### Table of ionisation energy, minimum direct gap and electron affinity for films with (010) faces

SIESTA calculations with LDA gave the ionisation energy, minimum direct gap and electron affinity of the 9 films with (010) faces tabulated below. The structures used here are those relaxed with PBE.

```
crystal         crystal structure             film  ionisation energy (eV)  minimum direct gap (eV)  electron affinity (eV)
YTaO4(010)                   P2/c           11.1 Å                   7.738                      4.1                   3.709
Li2TaNbO6(010)               Amm2            6.6 Å                   7.992                      3.7                   4.250
Y2O3(010)                    Pbcn            5.8 Å                   5.509                      2.8                   2.779
Ta2O5(010)                   Pmmn            6.6 Å                   5.801                      2.8                   4.066
TaNbO5(010)                P2_1/m            7.7 Å                   6.625                      2.8                   4.376
Mg4Te3Se(010)                  Cm            9.0 Å                   6.087                      2.5                   3.548
Si3Ge(010)                   Imm2  6.4 Å, H-capped                   4.760                      1.0                   3.935
Si7Ge(010)                   Cmm2  9.5 Å, H-capped                   4.717                      0.9                   4.046
AlGaInAs3(010)               Imm2           10.4 Å                   5.111                      0.9                   4.310
```

- The ionisation energy ranges from 4.717 eV for Si7Ge(010) to 7.992 eV for Li2TaNbO6(010).
- A higher ionisation energy tends to go with a larger minimum direct gap.
- The tendency fails for Mg4Te3Se(010) compared with Y2O3(010): ionisation energy 6.087 eV against 5.509 eV, yet minimum direct gap 2.5 eV against 2.8 eV, so its minimum direct gap is smaller despite its higher ionisation energy.
- Of the crystals, 4 contain tantalum. Their mean ionisation energy is 7.039 eV, against 5.237 eV for the rest.